# The band gap, density and mean nearest-neighbour distance of crystals that contain strontium

The values in the table are the band gap, density and mean nearest-neighbour distance of 13 crystals that contain strontium, each calculated with TM in VASP.

```
crystal,band gap (eV),density (g/cm³),mean nearest-neighbour distance (Å)
SrAs2S6 (P-31m),0.37,3.421,2.4188
SrReF6 (R-3m),1.90,6.015,2.0556
SrSc2ZrO6 (P4/mmm),1.35,4.756,2.1421
SrTiO3 (cubic perovskite),1.95,5.047,2.1239
SrMnSeO6 (P312),1.14,4.641,1.9032
SrO (rock salt),3.13,4.978,2.5855
SrO (P6_3/mmc),2.28,4.211,2.4699
SrTiGaIr (F-43m),0.48,9.277,2.8481
SrRuO3 (cubic perovskite),0.00,6.354,2.1412
SrCu2O2 (I4_1/amd),1.66,5.717,1.9741
SrNi2O6 (P-31m),0.00,4.519,1.9134
Sr2AgSbO6 (I4/m),0.76,6.167,2.1233
Sr2ZrTiO6 (P4/mmm),1.95,5.143,2.1481
```

Knowing the density of a crystal here said little about its band gap.